### The calculated density of states near the Fermi level and work function of a set of films with (11-20) faces

For each of 20 films with (11-20) faces, the table gives the density of states near the Fermi level and work function, computed with LDA using the GPAW code. Each structure had first been relaxed with r2SCAN, a separate method from that used for the calculations themselves.

| crystal | crystal structure | film | DOS within 0.2 eV of the Fermi level (states/eV per atom) | work function (eV) |
|---|---|---|---|---|
| Si3C(11-20) | P3m1 | 8.5 Å | 0.16 | 4.9 |
| Si3Ge4C(11-20) | P3m1 | 5.6 Å | 0.25 | 4.9 |
| PdTeSe(11-20) | P3m1 | 9.8 Å | 0.28 | 4.9 |
| BaHfAs2(11-20) | R-3m | 10.0 Å | 0.29 | 3.6 |
| InAgSn(11-20) | P3m1 | 6.9 Å | 0.34 | 4.3 |
| AlCu(11-20) | WC type | 6.9 Å | 0.34 | 4.4 |
| GePb2C(11-20) | R3m | 6.1 Å | 0.35 | 3.6 |
| AgAu(11-20) | WC type | 8.6 Å | 0.36 | 5.0 |
| LiMoC2(11-20) | R-3m | 9.2 Å | 0.40 | 4.9 |
| HfB2(11-20) | P6/mmm | 7.8 Å | 0.46 | 4.5 |
| ZrBeB(11-20) | P-6m2 | 5.1 Å | 0.47 | 4.1 |
| NbGe2(11-20) | P6_222 | 10.7 Å | 0.54 | 4.4 |
| NbP(11-20) | WC type | 8.2 Å | 0.55 | 4.3 |
| ScAuSi(11-20) | P-6m2 | 8.4 Å | 0.56 | 4.5 |
| HfSe(11-20) | WC type | 8.7 Å | 0.66 | 3.9 |
| SrZrPI(11-20) | R3m | 6.1 Å | 0.71 | 2.9 |
| Ag2O(11-20) | CdI2 type | 7.7 Å | 0.83 | 5.5 |
| HfBe2(11-20) | P6/mmm | 5.6 Å | 0.91 | 4.5 |
| TaNbC(11-20) | P3m1 | 6.2 Å | 0.92 | 3.8 |
| PtRu(11-20) | WC type | 4.1 Å | 1.82 | 5.4 |

No crystal in the table has a density of states near the Fermi level above that of PtRu(11-20), which comes to 1.82 states/eV per atom, and none falls below that of Si3C(11-20), at 0.16 states/eV per atom. The work function and the density of states near the Fermi level show no clear relation to each other here. Ag2O(11-20) (5.5 eV) and PtRu(11-20) (5.4 eV) are a near match in work function. In density of states near the Fermi level, however, they stand well apart, at 0.83 states/eV per atom and 1.82 states/eV per atom.